The table below lists the formation energy and lattice parameter a of 8 crystals of space group Pmm2 that contain rhodium, all calculated with PBE in Quantum ESPRESSO.

| crystal | formation energy (eV/atom) | a (Å) |
|---|---|---|
| TaNbRhRu5 | −0.23 | 3.891 |
| FeNi2Rh | −0.07 | 3.611 |
| Rh3Ir | 0.03 | 2.731 |
| RhIr | −0.02 | 2.723 |
| RhRu11 | 0.00 | 2.722 |
| CoRh2Ir | 0.02 | 2.699 |
| Co2RhIr | 0.03 | 2.671 |
| Co2NiRh | 0.02 | 2.598 |

As a rough rule, crystals with a larger lattice parameter a here tend to have a lower formation energy, though not in every case. Rh3Ir and RhRu11 go against the trend. The lattice parameter a is larger for Rh3Ir (2.731 Å versus 2.722 Å), but the formation energy of Rh3Ir (0.03 eV/atom) is higher than that of RhRu11 (0.00 eV/atom). If you sort by lattice parameter a, TaNbRhRu5 comes out on top with 3.891 Å and Co2NiRh at the bottom with 2.598 Å.